## Maximum zone-centre phonon frequency without LO shift, elastic constant C12 and elastic constant C33 for a set of crystals of space group P-6

The table lists the maximum zone-centre phonon frequency without LO shift, elastic constant C12 and elastic constant C33 of 7 crystals of space group P-6. All values were calculated with SevenNet-0 in SevenNet 0.13.0.

| crystal | max. phonon at Γ, no LO shift (cm⁻¹) | C12 (GPa) | C33 (GPa) |
|---|---|---|---|
| HfTaVN3 | 575 | 198.4 | 538 |
| NaMgPt4 | 263 | 122.7 | 206 |
| MgAuPt4 | 250 | 158.1 | 243 |
| Pd6Si2Ge | 312 | 147.5 | 162 |
| MgCdPt4 | 242 | 127.4 | 234 |
| NaY3TeSeS3 | 306 | 36.6 | 48 |
| Co3Pd3Si2Ge | 340 | 142.3 | 255 |

The elastic constant C12 and the elastic constant C33 tend to rise together. For Pd6Si2Ge and MgCdPt4 the order is not as expected. Pd6Si2Ge has a higher elastic constant C12 (147.5 GPa against 127.4 GPa) and a lower elastic constant C33 (162 GPa against 234 GPa). Of all entries, HfTaVN3 has the highest elastic constant C33 (538 GPa). NaY3TeSeS3 has the lowest (48 GPa).